## Calculated minimum direct gap and surface energy, films with (100) faces

Below are minimum direct gap and surface energy for 15 films with (100) faces. All numbers come from our own PBEsol calculations in the unnamed code.

| crystal | crystal structure | film | minimum direct gap (eV) | surface energy (J/m²) |
|---|---|---|---|---|
| Cd3SeS2(100) | Imm2 | 4.2 Å | 2.0 | 0.3 |
| Ga5Sb3As2(100) | Imm2 | 4.2 Å | 1.3 | 0.5 |
| Sr5TeSe4(100) | I4/m | 14.9 Å | 2.0 | 0.5 |
| Mg2CdSeS2(100) | Cmc2_1 | 6.2 Å | 2.7 | 0.6 |
| SiO2(100) | P4_12_12 | 5.0 Å | 5.8 | 0.7 |
| LaBiTeO2(100) | I4mm | 8.1 Å | 1.4 | 0.8 |
| Sr2MgSb2(100) | Cmc2_1 | 7.1 Å | 0.3 | 0.8 |
| In5As4P(100) | I-4 | 4.8 Å | 0.3 | 0.9 |
| SrCaTi2O6(100) | I-42m | 5.4 Å | 3.3 | 0.9 |
| Sr2TaGaO6(100) | I4/m | 5.5 Å | 3.6 | 1.0 |
| SnSiO4(100) | P-42_1m | 8.9 Å | 1.9 | 1.0 |
| YTaO4(100) | P2_1 | 15.3 Å | 2.9 | 1.2 |
| Sr2GaSbO6(100) | I4/m | 11.0 Å | 1.1 | 1.2 |
| Mg2SbN3(100) | Cmc2_1 | 15.4 Å | 1.5 | 1.3 |
| ZnAlNO(100) | Pca2_1 | 11.0 Å | 1.8 | 1.6 |

ZnAlNO(100) has the highest surface energy in the table, at 1.6 J/m², and Cd3SeS2(100) the lowest, at 0.3 J/m². For this set, knowing the surface energy tells us little about the minimum direct gap. The 3 crystals that contain selenium have a mean surface energy of 0.5 J/m². The others average 1.0 J/m².